### Crystals that contain gallium and their effective hole mass and minimum direct gap

The table holds 10 crystals that contain gallium. It lists their effective hole mass and minimum direct gap. CP2K was used to compute these with LDA. All structures had been relaxed with PBEsol before this step. Mean atomic mass is taken from the formula. It is not part of the computed results.

| crystal | structure | hole mass (mₑ) | mean atomic mass (u) | minimum direct gap (eV) |
|---|---|---|---|---|
| AlGaO3 | R3c | 1.4 | 28.94 | 3.88 |
| ScAl3Ga2N6 | P3m1 | 0.9 | 29.12 | 2.94 |
| AlGa4BN6 | P3m1 | 0.6 | 33.39 | 2.51 |
| ScGaBi2O6 | R-3 | 1.6 | 62.86 | 2.50 |
| ZnGa4CdO8 | F-43m | 1.9 | 41.76 | 1.99 |
| Sc2GaN3 | P-3m1 | 0.6 | 33.61 | 1.90 |
| Y3AlGaN5 | Cm | 0.5 | 43.35 | 1.30 |
| GaAlAs2 | P3m1 | 0.1 | 61.64 | 0.72 |
| ScAlGaN3 | I4mm | 0.3 | 30.61 | 0.70 |
| GaAlSb2 | Pmc2_1 | 0.1 | 85.06 | 0.44 |

Compare AlGa4BN6 with ScGaBi2O6. Their minimum direct gaps are close, 2.51 eV and 2.50 eV. Their effective hole masses are not, 0.6 mₑ and 1.6 mₑ. The effective hole mass mostly grows with the minimum direct gap. A few crystals may break this pattern. ScAl3Ga2N6 and ZnGa4CdO8 go against this tendency. ScAl3Ga2N6 has the larger minimum direct gap, 2.94 eV against 1.99 eV. Yet its effective hole mass is smaller, 0.9 mₑ against 1.9 mₑ. Split the table by whether the crystals contain oxygen. The 3 that do have a mean effective hole mass of 1.6 mₑ. The rest have 0.4 mₑ.